The bulk modulus and volume per atom of crystals that contain chlorine

Here are the bulk modulus and volume per atom I calculated for 12 crystals that contain chlorine, using PBE as implemented in VASP 6.6.1. The mean atomic mass in the table is not a result of the calculations but follows directly from the formula.

```
crystal,mean atomic mass (u),bulk modulus (GPa),volume per atom (Å³)
K5PS4Cl2 (Amm2),35.47,12.88,32.1
CsRbInAgCl6 (F-43m),65.38,25.60,29.8
Mg2CdPI2Cl (P4/mmm),68.75,41.71,27.0
Na3Ag2Cl5 (C2/m),46.20,30.22,22.6
Cs2LaAgCl6 (Fm-3m),72.53,21.77,34.1
SrCl2 (Pnnm),52.84,12.37,34.2
Cu2ICl (Pmc2_1),72.36,41.14,23.9
KCl (CsCl type),37.27,18.99,28.2
Ca2NCl (P-3m1),32.40,54.71,19.6
SnPbPCl (P2/m),98.08,41.06,27.7
KSrCl3 (P4/mbm),46.61,20.74,34.1
Na4Cl3F (Pm-3m),27.16,26.22,21.0
```

The bulk modulus tends to move opposite to the volume per atom, in the sense that crystals whose volume per atom is larger mostly have a lower bulk modulus. An example that does not follow the pattern is Mg2CdPI2Cl, whose volume per atom of 27.0 Å³ exceeds the 21.0 Å³ of Na4Cl3F, while the bulk modulus of Mg2CdPI2Cl (41.71 GPa) is higher than that of Na4Cl3F (26.22 GPa). Although the volume per atom of KCl (28.2 Å³) is close to that of SnPbPCl (27.7 Å³), the two crystals are quite far apart in bulk modulus, with 18.99 GPa against 41.06 GPa.